Crystals of space group I4/mcm and their computed density and volume per atom

For 8 crystals of space group I4/mcm, we calculated density and volume per atom with PBE as implemented in the unnamed plane-wave code, and the results are collected below. The mean atomic mass simply comes from the formula and is not an output of the calculations.

| crystal | mean atomic mass (u) | density (g/cm³) | volume per atom (Å³) |
|---|---|---|---|
| Ta2Au | 186.3 | 16.78 | 18.4 |
| InHgSe2 | 118.3 | 7.24 | 27.2 |
| Sr | 87.6 | 2.46 | 59.1 |
| GaSe3 | 76.7 | 4.07 | 31.2 |
| HfO2 | 70.2 | 10.57 | 11.0 |
| BaZrO3 | 55.3 | 6.09 | 15.1 |
| ZnGeN3 | 36.0 | 6.03 | 9.9 |
| VN2 | 26.3 | 5.69 | 7.7 |

For the volume per atom, the extremes are Sr (59.1 Å³) and VN2 (7.7 Å³). On the whole, the volume per atom follows the mean atomic mass: a crystal with a higher mean atomic mass usually has a larger volume per atom. Look at Ta2Au and Sr to see that the rule is not strict: Ta2Au has a higher mean atomic mass (186.3 u against 87.6 u), but a smaller volume per atom (18.4 Å³ against 59.1 Å³). The volumes here come from PBE, which usually makes them slightly larger than measured and the densities slightly too low.